This table holds calculated electron affinity and band gap for 13 films with (100) faces. The method is PBE, and the program is SIESTA. All crystal structures had first been relaxed with LDA.

```
crystal	crystal structure	film	electron affinity (eV)	band gap (eV)
K2NiAs2(100)	Cmcm	6.4 Å	0.7	0.5
LiAgS(100)	Cmcm	6.8 Å	2.7	2.1
CsPbBr3(100)	I4/mcm	7.9 Å	3.1	2.6
SnPb4Se5(100)	I4/mmm	8.5 Å	3.5	0.8
Mg3Zn2O5(100)	C2/m	17.1 Å	3.6	0.2
In5SbAs2P2(100)	I-4m2	8.6 Å	3.7	0.9
Sc2InN3(100)	C2/m	9.5 Å	3.7	0.2
B3SbAs2(100)	Imm2	3.5 Å	4.0	1.1
Ti2Ni2SiGe(100)	Pmn2_1	3.6 Å	4.1	0.2
ZrTiO4(100)	P2_1	9.7 Å	4.4	2.6
Ga2O3(100)	C2/m	11.8 Å	4.5	2.4
HfTiO4(100)	P-42_1m	7.0 Å	4.7	2.7
SiPbO4(100)	Pmn2_1	6.0 Å	7.0	0.4
```

The electron affinity is largest for SiPbO4(100), at 7.0 eV, and smallest for K2NiAs2(100), at 0.7 eV. No clear link between electron affinity and band gap appears here.